**Crystals of space group Pm and their calculated longitudinal speed of sound, maximum zone-centre phonon frequency without LO shift, transverse speed of sound and bulk modulus**

In this exercise we examine 15 crystals of space group Pm. The table reports their longitudinal speed of sound, maximum zone-centre phonon frequency without LO shift, transverse speed of sound and bulk modulus, each calculated with MACE-MPA-0 as implemented in MACE.

\begin{tabular}{lrrrr}
\hline
crystal & longitudinal speed of sound (km/s) & max. phonon at Γ, no LO shift (cm⁻¹) & transverse speed of sound (km/s) & bulk modulus (GPa) \\
\hline
TiSbTe2Se2 & 2.13 & 235.7 & 1.194 & 13.74 \\
Cd4Te2SeS & 3.27 & 235.1 & 1.610 & 38.30 \\
Hg8Te3Se2S3 & 2.80 & 224.2 & 1.350 & 39.46 \\
Zn3CdTe2Se2 & 3.64 & 196.3 & 1.911 & 44.75 \\
Mg2ZnCdS4 & 5.12 & 326.9 & 2.509 & 56.46 \\
AlGa2SbAs2 & 4.49 & 332.1 & 2.451 & 57.71 \\
NiPd3Si2Ge2 & 4.97 & 337.8 & 2.559 & 128.92 \\
Co2NiIrGe4 & 4.85 & 255.3 & 2.546 & 144.34 \\
ZrHfTi2Si4 & 6.78 & 383.7 & 3.941 & 155.18 \\
Al2Co3Ni2Cu3 & 5.70 & 458.3 & 2.968 & 155.99 \\
ZrSi3Ge2N8 & 7.29 & 895.6 & 3.112 & 166.86 \\
CoPtSi & 4.86 & 402.5 & 2.258 & 201.98 \\
Hf2SiGeO8 & 6.86 & 815.1 & 3.811 & 210.07 \\
Ta4CoNi3Si4 & 6.00 & 420.1 & 3.224 & 246.97 \\
Ta4NbMo3C4 & 5.90 & 569.0 & 3.027 & 270.26 \\
\hline
\end{tabular}

A general tendency may be observed here: the higher the longitudinal speed of sound, the higher, as a rule, the maximum zone-centre phonon frequency without LO shift. The tendency does not hold in every case. Compare Zn3CdTe2Se2 and TiSbTe2Se2: the former has the higher longitudinal speed of sound (3.64 km/s against 2.13 km/s), but its maximum zone-centre phonon frequency without LO shift is lower (196.3 cm⁻¹ against 235.7 cm⁻¹). The tendency also fails for ZrHfTi2Si4 compared with Al2Co3Ni2Cu3. The longitudinal speed of sound of ZrHfTi2Si4 is higher, 6.78 km/s as opposed to 5.70 km/s, yet ZrHfTi2Si4 has the lower maximum zone-centre phonon frequency without LO shift, 383.7 cm⁻¹ as against 458.3 cm⁻¹. Averaged over the 4 crystals that contain selenium, the maximum zone-centre phonon frequency without LO shift is 222.8 cm⁻¹. For the remaining crystals the mean is 472.4 cm⁻¹.